Comparing maximum zone-centre phonon frequency without LO shift, minimum optical phonon frequency, mean nearest-neighbour distance and density across crystals that contain molybdenum

The table lists the maximum zone-centre phonon frequency without LO shift, minimum optical phonon frequency, mean nearest-neighbour distance and density of 9 crystals that contain molybdenum. We calculate all values with PET-OMat-S in UPET.

| crystal | structure | max. phonon at Γ, no LO shift (cm⁻¹) | min. optical phonon at Γ (cm⁻¹) | mean nearest-neighbour distance (Å) | density (g/cm³) |
|---|---|---|---|---|---|
| TiMoN2 | R-3m | 525.2 | -122.66 | 2.126 | 7.25 |
| Ta5Mo3 | P4/mmm | 220.2 | 39.93 | 2.777 | 14.41 |
| ZrHfMo2Si4 | Pmm2 | 378.7 | 49.64 | 2.581 | 7.26 |
| Ta2NbWMo2 | Cmm2 | 218.4 | 49.84 | 2.777 | 13.55 |
| Ta2Mo3CN4 | P3m1 | 695.9 | 73.77 | 2.191 | 11.29 |
| TaWMoC2 | R3m | 637.1 | 93.84 | 2.149 | 13.25 |
| WMoAs2P2 | Cm | 419.9 | 137.35 | 2.378 | 8.52 |
| WMo2 | P-3m1 | 232.6 | 174.73 | 2.742 | 13.07 |
| MoSi2 | I4/mmm | 422.7 | 268.24 | 2.602 | 6.21 |

The density does not follow the minimum optical phonon frequency in any clear way here. The highest minimum optical phonon frequency we find is that of MoSi2, 268.24 cm⁻¹, and the lowest minimum optical phonon frequency is that of TiMoN2, -122.66 cm⁻¹. ZrHfMo2Si4 and Ta2NbWMo2 have nearly the same minimum optical phonon frequency (49.64 cm⁻¹ and 49.84 cm⁻¹), but their densities differ clearly (7.26 g/cm³ and 13.55 g/cm³).

A minus sign in front of a phonon frequency in this table marks an imaginary frequency, and this means the structure is not stable in this form.